**Crystals of three elements: density and bulk modulus**

The 14 crystals of three elements in the table below are compared by their density and bulk modulus. Every entry is a calculated value, obtained with PET-OMAD-S as implemented in UPET 0.3.1.

```
crystal,density (g/cm³),bulk modulus (GPa)
TiNb3C4 (Pm-3m),7.225,265.08
Al2CoCu (Heusler),6.109,153.52
V2Ru3Ge2 (R3m),9.174,217.87
TaNbMo2 (Cmmm),11.837,209.92
Mo6SnPb (Pm-3),11.339,220.41
TiGa2Ag (P4/mmm),7.873,106.64
La4PN3 (Pm-3m),6.281,141.13
NaBiS2 (Cmmm),5.262,43.28
Zr4C3O (Cmmm),6.943,208.38
BaMgAl3 (I-4m2),3.294,45.28
Li2MgBi (P4/mmm),5.006,30.79
TaVC2 (P4/mmm),10.634,298.33
Nb3AsP2 (C2),7.137,169.69
In8AsP7 (Cm),4.859,56.18
```

Read row by row, the table suggests that the bulk modulus mostly follows the density upward. One departure from the rule concerns TaNbMo2 and TiNb3C4. Although TaNbMo2 has the higher density (11.837 g/cm³, compared with 7.225 g/cm³), its bulk modulus of 209.92 GPa is lower than the 265.08 GPa of TiNb3C4. Among these crystals, TaNbMo2 has the highest density, at 11.837 g/cm³, and BaMgAl3 the lowest, at 3.294 g/cm³.